C-axis Drude plasma energy and basal-plane product of resistivity and mean free path of crystals of two elements

The table below lists the c-axis Drude plasma energy and basal-plane product of resistivity and mean free path of 14 crystals of two elements, all calculated with LDA in VASP 6.6.1.

```
crystal  structure  c-axis Drude plasma energy (eV)  basal-plane product of resistivity and mean free path (×10⁻¹⁶ Ω m²)
MoSi2       I4/mmm                            2.784                                                                 58.8
CuPt          R-3m                            4.986                                                                  6.5
TaB2        P6/mmm                            9.500                                                                  5.7
NbAs       WC type                            2.616                                                                 62.1
AlCu          R-3m                            7.587                                                                  6.5
NbW2        I4/mmm                            6.870                                                                  8.5
AuPt        P4/mmm                            6.695                                                                  6.6
WSi2        I4/mmm                            3.071                                                                 53.5
HfH2        I4/mmm                            4.186                                                                 18.8
ZnPt        P4/mmm                            8.990                                                                 12.5
TiAl        P4/mmm                            4.642                                                                  7.8
IrRu          R-3m                            9.730                                                                  3.8
NbRe2    CdI2 type                            8.377                                                                  5.4
CuSn     NiAs type                            7.657                                                                  8.4
```

A higher c-axis Drude plasma energy generally goes along with a smaller basal-plane product of resistivity and mean free path in this set. Among the departures from this tendency is ZnPt. Its c-axis Drude plasma energy of 8.990 eV exceeds the 4.986 eV of CuPt, whereas its basal-plane product of resistivity and mean free path (12.5 ×10⁻¹⁶ Ω m²) is larger than the 6.5 ×10⁻¹⁶ Ω m² found for CuPt. At one end of the range stands IrRu, with a c-axis Drude plasma energy of 9.730 eV, and at the other NbAs, with 2.616 eV.